Calculations with PBE in VASP 6.6.1 give the effective hole mass and formation energy for each of the 17 crystals that contain selenium in the table.

| crystal | structure | hole mass (mₑ) | formation energy (eV/atom) |
|---|---|---|---|
| Zn3Cd4Te6Se | R3m | 0.182 | -0.466 |
| Mg4SnTeSe4 | R3m | 0.597 | -0.976 |
| Mg6ZnGeSe8 | C2/m | 0.667 | -0.991 |
| Pb3TeSeS | Cm | 0.246 | -0.474 |
| Pb6Se5O | C2/m | 0.139 | -0.584 |
| GaTlTeSe | P4/mbm | 0.633 | -0.460 |
| LuTa2AlSe8 | Cm | 0.534 | -0.784 |
| Zn4SnTeSe4 | R3m | 0.317 | -0.416 |
| Be3CdSe2S2 | P3m1 | 0.657 | -0.749 |
| Zn2CdSnTe2Se2 | Cmm2 | 0.635 | -0.399 |
| MgPb4Se2S3 | Cm | 0.225 | -0.680 |
| MgCd5Te3Se2S | Cm | 0.217 | -0.601 |
| Zn4Te2SeS | Pmm2 | 0.205 | -0.566 |
| Zn5Se3S2 | I-4m2 | 0.274 | -0.736 |
| Pt2Sn2SeS7 | Cm | 0.754 | -0.383 |
| Zn4Te2SeS | R3m | 0.198 | -0.559 |
| Mg2BeSeS2 | P3m1 | 0.578 | -1.111 |

With -0.383 eV/atom, the formation energy of Pt2Sn2SeS7 is the highest in the table. The formation energy of Mg2BeSeS2, -1.111 eV/atom, is the lowest. Sorting the crystals by formation energy leaves the effective hole mass without any clear order, so the two appear unrelated in this set. Compare Be3CdSe2S2 and Zn5Se3S2. With a formation energy of -0.749 eV/atom and -0.736 eV/atom, they are almost alike in this respect, yet the effective hole mass is 0.657 mₑ for Be3CdSe2S2 and 0.274 mₑ for Zn5Se3S2.

The calculations say nothing about whether all of these crystals can be made. Some of them have so far only been described on paper.